Outward shift of the neighbours and maximum shift of a host atom of point defects in crystals that contain phosphorus

The table below gives the outward shift of the neighbours and maximum shift of a host atom of 9 point defects in crystals that contain phosphorus, calculated with GFN1-xTB in tblite.

```
crystal,crystal structure,defect,mean outward shift of neighbours (Å),max. shift of a host atom (Å)
Al2In3AsP4,Cm,"P vacancy (site 2 of 4), cell of 29 atoms",-0.4,0.8
GaIn2AsP2,P3m1,"In-on-As antisite, cell of 24 atoms",0.2,0.3
BP,zinc blende,"P-on-B antisite, cell of 54 atoms",0.3,0.3
In3AsP2,Imm2,"P-on-In antisite (next to 1 As and 3 P), cell of 30 atoms",-0.2,0.4
In2AsP,Cm,"P vacancy (site 2 of 3), cell of 23 atoms",-0.4,0.8
AlGa2As2P,Imm2,"Al-on-Ga antisite, cell of 30 atoms",-0.1,0.1
InP,wurtzite,"P-on-In antisite, cell of 36 atoms",-0.3,0.5
Ga8Sb2As3P3,Pm,"As-on-Ga antisite (site 2 of 8), cell of 32 atoms",0.0,0.4
Ga4InAs2P3,R3m,"Ga vacancy (site 3 of 4), cell of 29 atoms",-0.1,0.1
```

Crystals with a larger maximum shift of a host atom tend to have a smaller outward shift of the neighbours. The trend does not hold for the In-on-As antisite in GaIn2AsP2 and the Al-on-Ga antisite in AlGa2As2P. Although the In-on-As antisite in GaIn2AsP2 has a larger maximum shift of a host atom (0.3 Å versus 0.1 Å), its outward shift of the neighbours is larger, at 0.2 Å compared with -0.1 Å.